This data set lists the volume per atom and minimum direct gap of 12 crystals of three elements, all calculated with rev-vdW-DF2 in VASP.

```
crystal   structure  volume per atom (Å³)  minimum direct gap (eV)
MgCN2          R-3m                  10.9                     4.56
BaGeF4       P4/nmm                  16.0                     3.98
MgPb3O4        I4mm                  19.5                     2.23
Ga2TeS2      I4_1md                  25.6                     2.05
GeSnC2        P-6m2                  17.4                     1.31
Hf4SeS7        P3m1                  22.6                     1.31
WMoSe4         C2/m                  20.6                     1.23
PbSnS2         P3m1                  31.6                     0.87
PdSe2O5        C2/c                  14.5                     0.82
SiPbP2         P3m1                  26.2                     0.77
PbBi2Te4       R-3m                  34.7                     0.44
Sc2GeTe4      I-4m2                  28.8                     0.20
```

As a rule, though not without exceptions, the crystals whose minimum direct gap is larger are those whose volume per atom is smaller. One departure from this trend is Ga2TeS2: its minimum direct gap of 2.05 eV is larger than that of PdSe2O5 (0.82 eV), yet its volume per atom, 25.6 Å³, is larger than the 14.5 Å³ of PdSe2O5. The volume per atom ranges from 10.9 Å³ for MgCN2 up to 34.7 Å³ for PbBi2Te4.